**Calculated elastic constant C11 and elastic constant C33 for crystals that contain antimony**

This table lists the elastic constant C11 and elastic constant C33 of 12 crystals that contain antimony. We calculate all values with PET-OMAD-S in UPET 0.3.1.

| crystal | structure | C11 (GPa) | C33 (GPa) |
|---|---|---|---|
| ScSbSe3 | R3m | 61.84 | 31 |
| AlGa2Sb4As | P-4m2 | 65.67 | 50 |
| Sb2Se | I4_1/amd | 68.60 | 108 |
| In3Sb2P | P3m1 | 77.51 | 87 |
| Bi4Sb3As | R3m | 78.06 | 49 |
| AlGaInSb3 | P3m1 | 78.28 | 94 |
| LuScBiSb | R3m | 79.21 | 78 |
| GaInSb2N4 | P3m1 | 93.58 | 59 |
| In3B4Sb4As3 | R3m | 97.53 | 138 |
| VBi2SbO8 | I-4 | 176.03 | 163 |
| BSbAsP | R3m | 182.51 | 90 |
| Al2GaSbN4 | P-42m | 192.21 | 198 |

At 198 GPa, the elastic constant C33 of Al2GaSbN4 is the highest in the table. ScSbSe3 sits at the other end with 31 GPa. In most cases, a crystal whose elastic constant C11 is higher also has a higher elastic constant C33. GaInSb2N4 and Sb2Se run against this tendency: GaInSb2N4 has the higher elastic constant C11 (93.58 GPa against 68.60 GPa), yet its elastic constant C33 is lower (59 GPa against 108 GPa).